## Phonon-limited resistivity at 300 K, elastic constant C13, volume per atom and elastic constant C33 of crystals that contain gold

Unnamed-code calculations at the PBEsol level gave the phonon-limited resistivity at 300 K, elastic constant C13, volume per atom and elastic constant C33 of 17 crystals that contain gold shown in the table.

| crystal | structure | resistivity from phonons at 300 K (μΩ cm) | C13 (GPa) | volume per atom (Å³) | C33 (GPa) |
|---|---|---|---|---|---|
| Ag2AuPd | P-6m2 | 2.76 | 107.9 | 16.2 | 243.71 |
| In2Ni2Au | P3m1 | 9.71 | 73.9 | 16.6 | 261.06 |
| InNiAu2 | P4/mmm | 16.25 | 140.8 | 16.1 | 185.02 |
| AuPdSn4 | P4/mmm | 15.60 | 73.9 | 23.5 | 106.71 |
| InAuPd2 | P4/mmm | 9.09 | 143.5 | 16.2 | 220.30 |
| InAu2 | I4/mcm | 10.99 | 79.4 | 20.4 | 117.09 |
| AuPt | R-3m | 3.94 | 176.3 | 15.9 | 311.42 |
| InAu2Sn | P-6m2 | 11.68 | 70.9 | 22.1 | 155.81 |
| CuAuPd2 | P3m1 | 5.95 | 134.0 | 14.5 | 285.87 |
| CuAuPdSn2 | P3m1 | 23.33 | 79.2 | 18.7 | 190.30 |
| Y3Zn2Au | P4/mmm | 60.90 | 55.5 | 21.9 | 106.74 |
| InNiAu2 | I-4m2 | 11.11 | 139.8 | 16.1 | 184.73 |
| InCuAu2 | P4/mmm | 10.35 | 135.2 | 16.6 | 160.12 |
| BaIn2AuGe | I4mm | 23.63 | 48.6 | 25.2 | 91.18 |
| Ni3AuSn2 | P6/mmm | 10.19 | 81.9 | 16.4 | 245.73 |
| In2AuPd2 | P3m1 | 10.75 | 77.2 | 18.9 | 247.22 |
| InAg2Au | P-6m2 | 6.70 | 86.7 | 18.2 | 163.24 |

The phonon-limited resistivity at 300 K ranges from 2.76 μΩ cm for Ag2AuPd to 60.90 μΩ cm for Y3Zn2Au. A higher phonon-limited resistivity at 300 K usually goes together with a lower elastic constant C33 in this table.

The trend is broken by CuAuPdSn2 and InAu2. With 23.33 μΩ cm, CuAuPdSn2 has a higher phonon-limited resistivity at 300 K than InAu2 with 10.99 μΩ cm, but the elastic constant C33 of CuAuPdSn2 (190.30 GPa) is higher than that of InAu2 (117.09 GPa). Although CuAuPdSn2 and BaIn2AuGe are close in phonon-limited resistivity at 300 K, at 23.33 μΩ cm and 23.63 μΩ cm, their elastic constant C33 values of 190.30 GPa and 91.18 GPa are clearly different.